This table holds 12 point defects in crystals that contain titanium. For each one it gives the distance to the site's neighbours and change in volume per atom, as calculated with PET-OMat-S in UPET 0.3.1.

```json
[
  {"crystal": "SrLiTiH6", "crystal structure": "F-43m", "defect": "Zn-doped, cell of 36 atoms", "mean distance to neighbours (Å)": 1.87, "change in volume (%)": -1.4},
  {"crystal": "Ti3NbSi2Ge2", "crystal structure": "Pmmm", "defect": "25% Al", "mean distance to neighbours (Å)": 2.84, "change in volume (%)": -0.7},
  {"crystal": "Ba2TiSnO6", "crystal structure": "P4mm", "defect": "Ni-doped, cell of 40 atoms", "mean distance to neighbours (Å)": 2.13, "change in volume (%)": -0.6},
  {"crystal": "Ti3Cu", "crystal structure": "Cu3Au type", "defect": "V-doped, cell of 32 atoms", "mean distance to neighbours (Å)": 2.77, "change in volume (%)": -0.6},
  {"crystal": "Ti3Ta3Al2C4", "crystal structure": "P-3m1", "defect": "25% Ga", "mean distance to neighbours (Å)": 2.98, "change in volume (%)": -0.2},
  {"crystal": "Ti6CN5", "crystal structure": "Cmmm", "defect": "Mo-doped, cell of 24 atoms", "mean distance to neighbours (Å)": 2.18, "change in volume (%)": 0.3},
  {"crystal": "Ti2Ga2PtRh", "crystal structure": "P-6m2", "defect": "16.7% Nb", "mean distance to neighbours (Å)": 2.87, "change in volume (%)": 0.7},
  {"crystal": "ZrTi2NbSi4", "crystal structure": "Pm", "defect": "12.5% Ge", "mean distance to neighbours (Å)": 2.67, "change in volume (%)": 1.0},
  {"crystal": "TiPdSi2", "crystal structure": "P2_1/m", "defect": "6.25% Sn", "mean distance to neighbours (Å)": 2.83, "change in volume (%)": 2.3},
  {"crystal": "Ba3TiTa2O9", "crystal structure": "P-3m1", "defect": "S-doped, cell of 45 atoms", "mean distance to neighbours (Å)": 2.36, "change in volume (%)": 2.7},
  {"crystal": "TiSi3O8", "crystal structure": "P2/m", "defect": "Er-doped, cell of 48 atoms", "mean distance to neighbours (Å)": 2.14, "change in volume (%)": 2.7},
  {"crystal": "TiO2", "crystal structure": "I4_1/amd", "defect": "25% Nb, −1% biaxial strain in the (001) plane", "mean distance to neighbours (Å)": 2.01, "change in volume (%)": 4.5}
]
```

In this table, the distance to the site's neighbours and the change in volume per atom show no clear relation. Ni-doped Ba2TiSnO6 and Er-doped TiSi3O8 have nearly the same distance to the site's neighbours: 2.13 Å and 2.14 Å. Their change in volume per atom differs clearly, -0.6 % against 2.7 %. The change in volume per atom is largest for TiO2 with 25% Nb (4.5 %) and smallest for Zn-doped SrLiTiH6 (-1.4 %). The mean change in volume per atom is 2.3 % for the 4 crystals that contain oxygen, and 0.2 % for the rest.